Included here are 13 crystals of two elements, each with its mean nearest-neighbour distance and density of states at the Fermi level. The calculations were carried out in Quantum ESPRESSO at the LDA level.

| crystal | mean nearest-neighbour distance (Å) | DOS at the Fermi level (states/eV per atom) |
|---|---|---|
| ScN (rock salt) | 2.21 | 0.03 |
| TiC (P6_3mc) | 2.01 | 0.13 |
| KAu5 (P6/mmm) | 2.83 | 0.23 |
| VMn (CsCl type) | 2.43 | 0.29 |
| AgSe (C2/c) | 2.53 | 0.42 |
| BaAu5 (P6/mmm) | 2.86 | 0.44 |
| AgW (Cmme) | 2.69 | 0.46 |
| WC (zinc blende) | 2.01 | 0.48 |
| MnAu (CsCl type) | 2.69 | 0.71 |
| ReW2 (Fmmm) | 2.68 | 0.77 |
| AlW3 (Fm-3m) | 2.69 | 0.83 |
| VO (rock salt) | 2.04 | 1.08 |
| MnAl (CsCl type) | 2.49 | 1.12 |

The highest density of states at the Fermi level in the table belongs to MnAl (1.12 states/eV per atom), and the lowest to ScN (0.03 states/eV per atom). No consistent link between mean nearest-neighbour distance and density of states at the Fermi level is apparent in these data. Although their mean nearest-neighbour distance is almost identical, 2.01 Å for TiC and 2.04 Å for VO, the two differ markedly in density of states at the Fermi level: 0.13 states/eV per atom against 1.08 states/eV per atom.